### Table of mean nearest-neighbour distance and formation energy: crystals that contain palladium

I ran LDA calculations in Quantum ESPRESSO for 15 crystals that contain palladium and collected their mean nearest-neighbour distance and formation energy in the table below.

```
crystal         structure  mean nearest-neighbour distance (Å)  formation energy (eV/atom)
Fe4CoNiPd2            R3m                                2.377                      0.1333
Cu3Ag2PdSn2            Pm                                2.684                     -0.0853
NiPdTe2Se2           P2/m                                2.471                     -0.2940
TaPd               P4/nmm                                2.665                     -0.3797
CoPdRu2Si8           P2/m                                2.334                     -0.3997
InPd3          Cu3Au type                                2.780                     -0.4598
Zr3Al3Cu2Pd         P-62m                                2.575                     -0.6055
CoHgPd2O4            C2/m                                1.918                     -0.6948
Al3Pd2              P-3m1                                2.509                     -0.8200
ZrPdSi       half-Heusler                                2.595                     -0.8446
ZrPdGe       half-Heusler                                2.618                     -0.8536
ZrPd2Si2           I4/mmm                                2.452                     -0.8714
Al3Pd5               Cmmm                                2.560                     -0.8721
ZrPdSn       half-Heusler                                2.710                     -0.8726
CoPdO2               R-3m                                1.893                     -1.1609
```

There is no clear tendency linking formation energy and mean nearest-neighbour distance among these entries.